The table lists the density, formation energy and mean nearest-neighbour distance of 15 crystals of three elements, which we calculate with PBE in VASP 6.6.1. Unlike the other columns, the mean atomic mass comes directly from the formula rather than from the calculations.

| crystal | mean atomic mass (u) | density (g/cm³) | formation energy (eV/atom) | mean nearest-neighbour distance (Å) |
|---|---|---|---|---|
| Ba6LiSc (P-6m2) | 109.5 | 3.6 | 0.20 | 4.07 |
| ZnPbTe2 (R-3m) | 131.9 | 7.5 | -0.26 | 3.01 |
| CuPdSn2 (Pnnm) | 101.8 | 8.4 | -0.27 | 2.71 |
| NiAsSe (P2_13) | 70.9 | 7.0 | -0.29 | 2.44 |
| B5SbN6 (P3m1) | 21.7 | 4.9 | -0.50 | 1.62 |
| GaAlP2 (Ima2) | 39.7 | 3.2 | -0.52 | 2.38 |
| Al6AsP5 (Pmm2) | 32.6 | 2.5 | -0.60 | 2.39 |
| MgHg2O3 (Cmc2_1) | 78.9 | 8.1 | -0.99 | 2.09 |
| V4AlS8 (F-43m) | 37.5 | 3.5 | -0.99 | 2.29 |
| Zn2CdO3 (P3m1) | 48.5 | 5.8 | -1.25 | 2.02 |
| Na2ICl (R-3m) | 52.1 | 3.0 | -1.57 | 3.01 |
| ZnGa2O4 (R3m) | 38.4 | 5.7 | -1.67 | 1.97 |
| HfTi2N3 (P-3m1) | 52.7 | 8.5 | -1.72 | 2.17 |
| LiGaO2 (P3m1) | 27.2 | 4.0 | -1.85 | 1.86 |
| HfNbO4 (I4_1/a) | 55.9 | 8.3 | -2.91 | 2.01 |

The mean nearest-neighbour distance ranges from 1.62 Å for B5SbN6 to 4.07 Å for Ba6LiSc. Crystals with a higher mean atomic mass tend to have a larger mean nearest-neighbour distance as well, although the trend is not strict. The tendency does not hold for HfNbO4 and Al6AsP5. With a mean atomic mass of 55.9 u, HfNbO4 exceeds Al6AsP5 (32.6 u) in this respect, but its mean nearest-neighbour distance of 2.01 Å is smaller than that of Al6AsP5, which is 2.39 Å.